Crystals of four elements: calculated mean nearest-neighbour distance, maximum zone-centre phonon frequency without LO shift and minimum optical phonon frequency

We calculated the mean nearest-neighbour distance, maximum zone-centre phonon frequency without LO shift and minimum optical phonon frequency for 9 crystals of four elements and collected the results in the table below. The method was HISS, and the program was the unnamed code. We did not calculate the mean atomic mass. It came straight from the formula of each crystal.

| crystal | structure | mean nearest-neighbour distance (Å) | mean atomic mass (u) | max. phonon at Γ, no LO shift (cm⁻¹) | min. optical phonon at Γ (cm⁻¹) |
|---|---|---|---|---|---|
| SiGeSn2O8 | I-4m2 | 1.736 | 38.84 | 997.55 | 108.4 |
| Ba2TaFeO6 | Fm-3m | 2.166 | 60.74 | 837.21 | 131.0 |
| Lu2TaN3O | Immm | 2.030 | 84.13 | 828.46 | -242.7 |
| HfTa2SiC4 | P3m1 | 2.004 | 77.06 | 754.59 | 67.8 |
| ZrTa2SiC4 | P3m1 | 2.003 | 66.16 | 752.23 | 69.0 |
| Li2Al2SeS3 | C2 | 2.311 | 30.37 | 447.65 | 112.3 |
| Ga2TeSeS | Cc | 2.371 | 75.62 | 373.25 | 49.3 |
| Ga2Cu2Se3S | C2 | 2.337 | 66.94 | 352.65 | 70.2 |
| Zn2AlAuTe4 | I-42m | 2.640 | 108.14 | 324.56 | 40.2 |

Looking down the minimum optical phonon frequency column, we found the largest value for Ba2TaFeO6 (131.0 cm⁻¹) and the smallest for Lu2TaN3O (-242.7 cm⁻¹). Next we compared the mean atomic mass with the minimum optical phonon frequency. Crystals with a higher mean atomic mass mostly had a lower minimum optical phonon frequency, though not in every case. The trend did not hold for every pair. Ba2TaFeO6 had the higher mean atomic mass (60.74 u against 38.84 u), yet its minimum optical phonon frequency (131.0 cm⁻¹) was higher than that of SiGeSn2O8 (108.4 cm⁻¹).

Some frequencies in the table came out negative. By convention, these represented imaginary frequencies, which meant the structure could not remain stable as it was. These results did not show whether each of the crystals can be made in practice, and some of them exist only on paper.